The electron affinity and band gap of films with (010) faces

For 15 films with (010) faces, the table shows the electron affinity and band gap. These were obtained from PBE calculations in VASP.

```
crystal          crystal structure                     film  electron affinity (eV)  band gap (eV)
ZnHg2Te3(010)                 Imm2                   20.6 Å                    4.68            0.3
GaInN2(010)                 Pmc2_1                   17.7 Å                    4.69            0.4
SiGe5(010)                    Imm2         18.2 Å, H-capped                    3.90            0.5
AlIn4As5(010)                   Cm                    6.5 Å                    4.49            0.5
Al3Ga2Sb5(010)                  Cm                    8.8 Å                    3.98            0.8
Ge4SnTe4S(010)                  Cm                    8.4 Å                    4.00            0.8
Ga5Sb2As3(010)                  Cm                    8.4 Å                    3.92            0.8
AlTlAsP(010)                    Pm                   10.4 Å                    4.30            0.9
Pb6SeS5(010)                  C2/m                   12.8 Å                    3.44            1.1
ScInN2(010)                   Pmmn                    4.6 Å                    2.97            1.2
GeO2(010)                     Pbcn                    8.1 Å                    6.45            1.3
ScAlB2N4(010)                    –  10 Å, Sc at the surface                    2.03            1.4
Zn2SeS(010)                 Pmc2_1                   20.5 Å                    4.12            1.6
HfSiO4(010)                   Cmmm                   13.1 Å                    5.54            1.6
Al3InSb2P2(010)                 Cm                    4.2 Å                    3.66            1.7
```

Knowing the band gap of a crystal here says little about its electron affinity. The mean band gap is 0.7 eV for the 3 crystals that contain gallium. It is 1.1 eV for the remaining crystals.